# The volume per atom and formation energy of crystals that contain boron

Calculations with PET-OMat-S in UPET give the volume per atom and formation energy of the 17 crystals that contain boron listed below. The mean atomic mass in the table follows from the formula alone and needs no calculation.

```
crystal         structure  mean atomic mass (u)  volume per atom (Å³)  formation energy (eV/atom)
Y2AlBN4                Pm                  34.0                 11.57                      -1.163
AlB5N6               P31m                  13.8                  6.65                      -1.143
Al2B3N5               R3m                  15.6                  7.79                      -1.007
ScGa2InB4N8            C2                  28.4                  8.98                      -0.651
CoB                  Cmcm                  34.9                  7.82                      -0.365
Fe2CoNiB4              Pm                  34.1                  7.89                      -0.338
NbAlB4               Pmmm                  27.2                  8.96                      -0.328
MnCo2NiB2              Cm                  42.2                  8.87                      -0.273
AlBP2                  P1                  24.9                 16.15                      -0.262
B12AsP                R3m                  16.8                  9.04                      -0.200
Al3BSbP3             P3m1                  38.3                 20.28                      -0.125
NaAg2BN2           I4/mmm                  46.3                 14.69                       0.095
Al2GaIn4B3Sb10         C2                  91.6                 28.39                       0.146
GaBSbAs              Pmm2                  69.3                 21.12                       0.178
GaAgB4C4             P2/m                  26.9                 10.56                       0.186
B6Sb5As              P3m1                  62.4                 17.64                       0.349
B2SbN                P3m1                  39.3                 12.02                       0.773
```

The largest volume per atom belongs to Al2GaIn4B3Sb10 (28.39 Å³), the smallest volume per atom to AlB5N6 (6.65 Å³). There is a tendency for the formation energy to be higher in crystals whose volume per atom is larger. Y2AlBN4 and Fe2CoNiB4 go against the tendency. With 11.57 Å³ against 7.89 Å³, the volume per atom of Y2AlBN4 is larger, while its formation energy, -1.163 eV/atom, is lower than that of Fe2CoNiB4, -0.338 eV/atom. Among the 5 crystals that contain antimony, the mean volume per atom is 19.89 Å³. The other crystals give a mean of 9.91 Å³.